# Results for crystals that contain hafnium: density and volume per atom

The values in this table were calculated, not taken from elsewhere: density and volume per atom for 10 crystals that contain hafnium, from PBE runs in VASP. I took the mean atomic mass directly from the formula, as it did not come out of the calculations.

| crystal | density (g/cm³) | volume per atom (Å³) | mean atomic mass (u) |
|---|---|---|---|
| Sr4HfO (F-43m) | 3.82 | 39.5 | 91 |
| Sr3Hf (Fm-3m) | 4.54 | 40.4 | 110 |
| Hf2Si3 (Cmmm) | 5.07 | 28.9 | 88 |
| HfBi2I6 (Fm-3m) | 6.08 | 41.2 | 151 |
| NaHf (rock salt) | 6.67 | 25.1 | 101 |
| ZrHfP4 (F-43m) | 6.82 | 16.0 | 66 |
| HfGa2As2 (P6mm) | 7.68 | 20.2 | 94 |
| Hf3S5 (Pm-3m) | 8.15 | 17.7 | 87 |
| Hf2F3 (Pm-3m) | 8.40 | 16.4 | 83 |
| Hf2AlN3 (P6_3mc) | 8.71 | 13.5 | 71 |

Hf2AlN3 had the highest density in the table (8.71 g/cm³), and Sr4HfO had the lowest density (3.82 g/cm³). Crystals with a larger volume per atom mostly had a lower density. This did not hold for HfBi2I6 compared with Sr4HfO. With a larger volume per atom of 41.2 Å³ against 39.5 Å³, HfBi2I6 still had a higher density, 6.08 g/cm³ against 3.82 g/cm³. Density is the mean atomic mass over the volume per atom. For HfBi2I6 the mean mass was 151 u, against 91 u for Sr4HfO, which was enough to make HfBi2I6 the denser crystal even with its larger volume per atom.

Measured volumes are usually slightly smaller than those from PBE, so its densities come out slightly too low.